Crystals of space group Ama2: band gap and density

Below are the band gap and density of 6 crystals of space group Ama2. All values were calculated with LDA using VASP 6.6.1.

\begin{tabular}{lrr}
\hline
crystal & band gap (eV) & density (g/cm³) \\
\hline
In4Sb2AsP & 0.000 & 5.6 \\
EuZnSiSe4 & 0.000 & 5.6 \\
SiGe5Sn2 & 0.000 & 5.2 \\
Be2SiSnN4 & 2.343 & 4.9 \\
SiGe & 0.335 & 4.0 \\
Sc2CdS4 & 1.664 & 3.7 \\
\hline
\end{tabular}

Where the band gap is larger, the density tends to be lower. Be2SiSnN4 and SiGe go against this tendency. The band gap of Be2SiSnN4 is larger (2.343 eV against 0.335 eV), but its density is higher (4.9 g/cm³ against 4.0 g/cm³). Typically, LDA slightly underestimates volumes and therefore slightly overestimates densities.